## Calculated density, band gap and mean nearest-neighbour distance of crystals that contain carbon

Here we present density, band gap and mean nearest-neighbour distance for 15 crystals that contain carbon, all calculated with r2SCAN+D3(BJ)-ATM in the unnamed plane-wave code.

```
crystal     structure  density (g/cm³)  band gap (eV)  mean nearest-neighbour distance (Å)
CF4              C2/c            2.300           10.5                               1.3237
KCaCO3F         P-6m2            2.665            5.0                               1.7624
HC2N3          Cmc2_1            3.238            5.0                               1.3082
CaZnC2O6          R-3            3.525            4.8                               1.4733
H4CSN2         Pmc2_1            1.479            3.7                               1.1416
H6C8O            P2_1            1.353            3.0                               1.1730
CdCN2            R-3m            4.832            2.8                               1.5114
H3C4S          P2_1/c            1.491            2.7                               1.1970
RuC3Br2O3        C2/m            3.266            2.6                               1.5394
HC4BrN            P-1            2.485            1.6                               1.3421
Si5SnC6          P3m1            4.110            1.1                               1.8912
TaW2CN2            Cm           15.677            0.0                               2.1808
Ti3MoSi2C6         C2            4.221            0.0                               1.9377
Si2GeSnC2        P3m1            4.893            0.0                               1.9865
Sc2C         I4_1/amd            3.280            0.0                               2.2592
```

At the two ends of the density range sit TaW2CN2, with 15.677 g/cm³, and H6C8O, with 1.353 g/cm³. Crystals with a larger mean nearest-neighbour distance tend to have a higher density as well. The trend does not hold for Sc2C and CdCN2. Although Sc2C has the larger mean nearest-neighbour distance (2.2592 Å versus 1.5114 Å), its density of 3.280 g/cm³ is lower than the 4.832 g/cm³ of CdCN2.